Here we look at 10 crystals that contain boron. Their band gaps were calculated with LDA, using Quantum ESPRESSO, and are given in the table. The geometries were relaxed first, using rev-vdW-DF2, and then kept fixed for these calculations. We did not need any calculation for the mean atomic mass, because it comes straight from the formula.

<table>
<tr><th>crystal</th><th>structure</th><th>mean atomic mass (u)</th><th>band gap (eV)</th></tr>
<tr><td>BSb</td><td>P6_3/mmc</td><td>66</td><td>0.000</td></tr>
<tr><td>B2SbN3</td><td>R-3c</td><td>31</td><td>0.000</td></tr>
<tr><td>B3SbN4</td><td>P-6m2</td><td>26</td><td>0.000</td></tr>
<tr><td>Al3B3SbN5</td><td>P3m1</td><td>25</td><td>0.000</td></tr>
<tr><td>GaB3P2N2</td><td>P3m1</td><td>24</td><td>0.618</td></tr>
<tr><td>B8SbN7</td><td>Fmm2</td><td>19</td><td>0.600</td></tr>
<tr><td>B2PN</td><td>P-6m2</td><td>17</td><td>0.378</td></tr>
<tr><td>AlB2N3</td><td>R-3c</td><td>15</td><td>2.774</td></tr>
<tr><td>AlB2N3</td><td>P3m1</td><td>15</td><td>0.000</td></tr>
<tr><td>B8PN7</td><td>Fmm2</td><td>13</td><td>1.972</td></tr>
</table>

Most of the time, the crystals whose band gap is larger are the ones whose mean atomic mass is lower. GaB3P2N2 and AlB2N3 (P3m1) depart from this pattern. The band gap is larger for GaB3P2N2 (0.618 eV) than for AlB2N3 (P3m1) (0.000 eV), yet the mean atomic mass of GaB3P2N2, at 24 u, is higher than the 15 u found for AlB2N3 (P3m1). For the 5 crystals in the table that contain antimony, the mean band gap comes to 0.120 eV. For all the others it is 1.148 eV.